**Crystals that contain strontium, calculated shear modulus and elastic constant C44**

For 11 crystals that contain strontium, the shear modulus and elastic constant C44 were calculated at the SevenNet-l3i5+D3(BJ) level in SevenNet 0.13.0. The results are tabulated below.

```
crystal,shear modulus (GPa),C44 (GPa)
Sr2I3Br (P3m1),5.5,5
Ba2SrNb2O8 (R-3m),14.2,4
SrTe (rock salt),16.4,10
SrSe (rock salt),22.6,15
SrS (rock salt),28.4,20
Sr3TaGa3Si2O14 (P321),45.5,49
Sr5Ta2Nb2O15 (P-3m1),47.7,29
SrO (rock salt),57.5,51
Sr2ScBiO6 (P4/mmm),67.6,45
Sr2ScTaO6 (P4/mmm),88.3,65
Sr2NbAlO6 (P4/mmm),99.9,99
```

In most cases, the crystals with the higher elastic constant C44 also showed the higher shear modulus. The trend did not hold for Sr2I3Br compared with Ba2SrNb2O8. Although Sr2I3Br had the higher elastic constant C44 (5 GPa versus 4 GPa), its shear modulus (5.5 GPa) was lower than that of Ba2SrNb2O8 (14.2 GPa). The 7 crystals that contain oxygen had a mean shear modulus of 60.1 GPa, the others one of 18.2 GPa. Sr2NbAlO6 came out with the highest shear modulus, 99.9 GPa. At the other end, Sr2I3Br gave 5.5 GPa. Down the series SrO 57.5 GPa, SrS 28.4 GPa, SrSe 22.6 GPa, SrTe 16.4 GPa, only one element changed, and the shear modulus went down with each step.